# Transverse speed of sound and formation energy for a set of crystals of four elements

Below are 12 crystals of four elements. Their transverse speed of sound and formation energy were calculated using PET-OMAD-S+D3(BJ) as implemented in UPET. The mean atomic mass follows from the formula alone and needs no calculation.

\begin{tabular}{lrrrr}
\hline
crystal & structure & transverse speed of sound (km/s) & formation energy (eV/atom) & mean atomic mass (u) \\
\hline
SiGeSe2S2 & P1 & 2.11 & -0.441 & 53.8 \\
Mg2Cd3Hg3S8 & P222 & 1.68 & -0.708 & 77.8 \\
MgZn3Cd4Te8 & I-4m2 & 1.68 & -0.336 & 105.7 \\
Mg4Si3SnN8 & P3m1 & 4.53 & -0.897 & 25.8 \\
Al4GaInN6 & Cm & 4.49 & -1.122 & 31.4 \\
Cs2SnPbI6 & Pmc2\_1 & 1.17 & -1.320 & 135.3 \\
GaInBN3 & Cm & 3.11 & -0.458 & 39.6 \\
YSc4InN6 & Cm & 4.95 & -1.769 & 39.0 \\
Mg2SiSnN4 & I-4 & 3.82 & -0.935 & 31.4 \\
In4SbAs2P & P-42m & 2.07 & -0.077 & 95.2 \\
Mg3Zn2Cd3S8 & Pm & 2.21 & -1.017 & 49.8 \\
LiGaSeS & P2/m & 2.59 & -0.917 & 46.9 \\
\hline
\end{tabular}

YSc4InN6 has the highest transverse speed of sound in the table (4.95 km/s), and Cs2SnPbI6 the lowest transverse speed of sound (1.17 km/s). On the whole, the transverse speed of sound is lower where the mean atomic mass is higher. One exception is YSc4InN6, whose mean atomic mass of 39.0 u is higher than the 31.4 u of Al4GaInN6, whilst its transverse speed of sound, 4.95 km/s, is higher than 4.49 km/s. GaInBN3 and YSc4InN6 have nearly the same mean atomic mass (39.6 u and 39.0 u) but clearly different transverse speeds of sound (3.11 km/s and 4.95 km/s). Averaged over the 5 crystals that contain nitrogen, the transverse speed of sound is 4.18 km/s. For the others it is 1.93 km/s.